## Calculated minimum direct gaps for crystals of space group Imm2

This file covers 11 crystals of space group Imm2. Their minimum direct gaps are results of calculations with TPSS in VASP, not measured values. Before the present calculations, each structure was relaxed with PBE. Mean atomic masses are derived from the formulas and do not depend on the calculations.

| crystal | minimum direct gap (eV) | mean atomic mass (u) |
|---|---|---|
| Na2LiAg2F5 | 1.443 | 36.37 |
| YNbO4 | 4.030 | 40.97 |
| NaLaZr2O6 | 3.952 | 44.03 |
| Al2Ga2InP5 | 1.452 | 46.31 |
| Al5SbAs3P | 1.215 | 51.24 |
| Al2InAs2P | 1.530 | 58.27 |
| Al3Ga2As5 | 1.285 | 59.50 |
| Al2Ga2InAs5 | 0.605 | 68.28 |
| Al2GaSb3 | 0.910 | 81.49 |
| Sc2GeTe3Se | 0.443 | 89.19 |
| Al2Ga2InSb5 | 0.288 | 91.70 |

In general, a higher mean atomic mass is accompanied by a smaller minimum direct gap, with some exceptions. NaLaZr2O6 and Na2LiAg2F5 run against the tendency: with a mean atomic mass of 44.03 u against 36.37 u, NaLaZr2O6 has the higher mean atomic mass, whereas its minimum direct gap, 3.952 eV against 1.443 eV, is larger. The mean minimum direct gap is 1.041 eV for the 7 crystals that contain aluminium and 2.467 eV for the rest of the table.